Computed mean nearest-neighbour distance and density for crystals that contain nitrogen

This table gives calculated values, not measured ones: the mean nearest-neighbour distance and density of 12 crystals that contain nitrogen, obtained with PET-MAD-S 1.6 in UPET. Unlike the other columns, the mean atomic mass requires no calculation beyond the formula. These results do not establish that every crystal listed can be synthesised. Some are known only as calculated structures.

```
crystal      structure  mean atomic mass (u)  mean nearest-neighbour distance (Å)  density (g/cm³)
Ga3Sb3As2N4       P3m1                 65.03                               2.1979              5.6
TiTa2Nb3N6          Cm                 64.38                               2.1553             10.1
AlB2N3            P3m1                 15.10                               1.5925              3.4
Li2HN              R3m                  7.22                               1.4636              1.5
Ti2Nb2CN3       I4/mmm                 41.95                               2.1593              6.7
MgSiN2           P-6m2                 20.10                               1.8541              2.5
Al5C3N        P6_3/mmc                 20.55                               1.9557              3.1
Hf4BN3           Pm-3m                 95.85                               2.3020             13.0
B8PN7               Cm                 13.47                               1.5768              3.4
Al2GaInN4           Cm                 36.82                               1.9235              5.2
Ti8Al4CN3        P-3m1                 34.06                               2.2713              4.2
Sc2TaAsN4        P-6m2                 50.23                               2.2124              7.5
```

Ranking the crystals by mean atomic mass and by mean nearest-neighbour distance gives broadly similar orders, with a higher mean atomic mass usually meaning a larger mean nearest-neighbour distance. TiTa2Nb3N6 departs from this tendency: its mean atomic mass is higher than that of Ti8Al4CN3 (64.38 u against 34.06 u), yet its mean nearest-neighbour distance is smaller (2.1553 Å against 2.2713 Å).